# Calculated ionisation energy and band gap of films that contain tellurium

For 14 films that contain tellurium, the ionisation energy and band gap were calculated with LDA using SIESTA. The results are collected in the following table. The structures used here are those obtained from a relaxation with r2SCAN.

| crystal | crystal structure | film | ionisation energy (eV) | band gap (eV) |
|---|---|---|---|---|
| MgZnCd3Te5(11-20) | R3m | 4.5 Å | 5.66 | 2.4 |
| ZnCd4Te4Se(11-20) | R3m | 4.5 Å | 5.72 | 2.1 |
| Mg2Zn2CdTe5(010) | Imm2 | 8.9 Å | 5.64 | 2.0 |
| MgCd4Te4S(010) | Cm | 6.9 Å | 5.66 | 1.8 |
| ZnCdTe2(11-20) | P3m1 | 11.0 Å | 5.49 | 1.6 |
| Zn2HgTe3(11-20) | P3m1 | 8.8 Å | 5.37 | 1.4 |
| CdHg2Te3(11-20) | P3m1 | 6.9 Å | 5.25 | 1.1 |
| Pb2TeSe(110) | P4mm | 6.3 Å | 4.80 | 1.0 |
| TlAgTe(010) | Pnma | 9.7 Å | 4.63 | 0.9 |
| Ge4SnTe4Se(11-20) | R3m | 4.2 Å | 5.00 | 0.9 |
| Pb4TeSeS2(100) | C2/m | 21.1 Å | 5.22 | 0.6 |
| GeSnSb2Te5(010) | Cm | 12.4 Å | 4.77 | 0.6 |
| MgTe(001) | rock salt | 17.9 Å | 5.10 | 0.5 |
| Sc2GeTe3Se(010) | Imm2 | 14.5 Å | 4.76 | 0.3 |

On the whole, the band gap is larger where the ionisation energy is higher, though the tendency is not strict. The tendency does not hold for MgTe(001) and TlAgTe(010). Although the ionisation energy of MgTe(001) is higher (5.10 eV, compared with 4.63 eV), its band gap of 0.5 eV is smaller than the 0.9 eV of TlAgTe(010). The comparison of Pb4TeSeS2(100) with Pb2TeSe(110) gives one more exception. Pb4TeSeS2(100) has the higher ionisation energy (5.22 eV, against 4.80 eV for Pb2TeSe(110)), while its band gap of 0.6 eV is nonetheless smaller than the 1.0 eV found for Pb2TeSe(110). For the 6 entries that contain cadmium, the ionisation energy averages 5.57 eV. The remaining entries average 4.96 eV. ZnCd4Te4Se(11-20) shows the highest ionisation energy, 5.72 eV, whereas TlAgTe(010) shows the lowest, 4.63 eV.